# Sheets that contain sulfur: mean nearest-neighbour distance and electron affinity

The following table gives the mean nearest-neighbour distance and electron affinity for 9 sheets that contain sulfur. Every entry is the result of an r2SCAN+D3(BJ) calculation performed with GPAW 26.7.0.

| crystal | form | mean nearest-neighbour distance (Å) | electron affinity (eV) |
|---|---|---|---|
| Mo2Se3S | 2 layers | 2.463 | 3.954 |
| Hf3SeS5 | 3 layers | 2.554 | 5.119 |
| GaS | parallel, S over S | 2.336 | 3.763 |
| Al2SeS | parallel, Se over S | 2.377 | 3.961 |
| In2SeS | single layer | 2.580 | 4.260 |
| SrBiS2F | single layer | 2.547 | 4.162 |
| Bi2Te2S | single layer | 3.014 | 4.404 |
| SnS2 | 2 layers | 2.568 | 5.150 |
| MoS2 | 3 layers | 2.401 | 4.391 |

There is a tendency, though not a strict one, for the mean nearest-neighbour distance to increase with the electron affinity. A counterexample: Hf3SeS5 (electron affinity 5.119 eV, mean nearest-neighbour distance 2.554 Å) and In2SeS (electron affinity 4.260 eV, mean nearest-neighbour distance 2.580 Å). The electron affinity of Hf3SeS5 is larger, yet its mean nearest-neighbour distance is smaller. Likewise, SnS2 has a larger electron affinity than Bi2Te2S, at 5.150 eV against 4.404 eV, while its mean nearest-neighbour distance of 2.568 Å is nonetheless smaller than the value of 3.014 Å for Bi2Te2S. The largest electron affinity in the table belongs to SnS2 and the smallest to GaS.